## Notes on point defects in crystals that contain silicon: maximum shift of a host atom, maximum gap near the Fermi level, outward shift of the neighbours and defect formation energy

The table lists 10 point defects in crystals that contain silicon with their maximum shift of a host atom, maximum gap near the Fermi level, outward shift of the neighbours and defect formation energy. All values were calculated with r2SCAN in the unnamed plane-wave code.

| crystal | crystal structure | defect | max. shift of a host atom (Å) | max. gap near the Fermi level (eV) | mean outward shift of neighbours (Å) | defect formation energy (eV) |
|---|---|---|---|---|---|---|
| YScSi2O7 | C2 | O vacancy (site 2 of 4), cell of 32 atoms | 0.19 | 3.200 | -0.2 | 6.445 |
| CaCdSi2O6 | C2/c | O vacancy (site 1 of 3), cell of 39 atoms | 0.33 | 3.897 | -0.2 | 6.362 |
| Si5GeN8 | R-3m | N vacancy (next to 4 Si), cell of 27 atoms | 0.05 | 1.845 | 0.0 | 5.713 |
| SiO2 | Ima2 | O vacancy (site 3 of 3), cell of 47 atoms | 0.38 | 5.849 | -0.3 | 5.630 |
| Si9Ge | Cm | Si vacancy (site 2 of 9), cell of 29 atoms | 0.15 | 0.239 | -0.1 | 4.126 |
| Si4SnC5 | I-4m2 | C vacancy (site 3 of 3), cell of 49 atoms | 0.22 | 0.886 | -0.1 | 1.897 |
| Si2Ge3Sn | I-4m2 | Sn-on-Ge antisite (next to 2 Si and 2 Sn), +1% biaxial strain in the (001) plane, cell of 54 atoms | 0.12 | 0.336 | 0.1 | 0.384 |
| Si3Ge4Sn | P-43m | Si-on-Ge antisite, cell of 32 atoms | 0.03 | 0.498 | 0.0 | 0.049 |
| Si3Ge5Sn2 | Imm2 | Ge-on-Si antisite (site 1 of 2), cell of 30 atoms | 0.05 | 0.481 | 0.0 | -0.029 |
| Zn2SiGeAs4 | I-4 | Si-on-Ge antisite, cell of 40 atoms | 0.07 | 1.082 | -0.1 | -0.194 |

Of all entries, the O vacancy in SiO2 has the largest maximum shift of a host atom (0.38 Å). At the other end stands the Si-on-Ge antisite in Si3Ge4Sn, with 0.03 Å. An inverse trend is visible. Crystals with a larger outward shift of the neighbours mostly show a smaller maximum shift of a host atom. Compare the Sn-on-Ge antisite in Si2Ge3Sn and the N vacancy in Si5GeN8. The outward shift of the neighbours of the Sn-on-Ge antisite in Si2Ge3Sn is larger, at 0.1 Å against 0.0 Å. Yet its maximum shift of a host atom is larger: 0.12 Å against 0.05 Å. On average, the maximum shift of a host atom is 0.08 Å for the 6 crystals that contain germanium, and 0.28 Å for the rest. The defects are neutral. Their energies refer to atoms exchanged with the pure elements.